## A table of minimum direct gaps for crystals that contain hydrogen

For 7 crystals that contain hydrogen, the following table gives the minimum direct gaps as calculated with LAK in VASP. Before these calculations, all structures were relaxed with PBE+D3(BJ). We did not calculate the mean atomic mass. It is simply worked out from the chemical formula.

```
crystal           mean atomic mass (u)  minimum direct gap (eV)
Ba2SnPbH8 (P4mm)                  50.7                      0.5
AgBiH4O4 (P2/m)                   38.5                      1.4
TaNbH2O6 (R3)                     37.2                      3.4
AgSbH4O4 (P2/m)                   29.8                      1.6
ZrV2H2O6 (P-3m1)                  26.5                      3.3
GaAgH4O4 (P2/m)                   24.6                      1.6
LiGaH4O4 (P2/m)                   14.5                      4.2
```

Of all the crystals in the table, LiGaH4O4 has the largest minimum direct gap at 4.2 eV, while Ba2SnPbH8 has the smallest minimum direct gap at 0.5 eV. A larger minimum direct gap mostly goes with a lower mean atomic mass in this table, although the trend is not strict. TaNbH2O6 goes against this: its minimum direct gap is larger than that of GaAgH4O4 (3.4 eV against 1.6 eV), yet its mean atomic mass is higher (37.2 u against 24.6 u). Taking the 3 crystals that contain silver on their own, their minimum direct gap averages 1.5 eV. For the remaining crystals the mean is 2.9 eV.

Not all of these crystals are known to be makeable. Calculations like these cannot show that, and some of the crystals exist only on paper.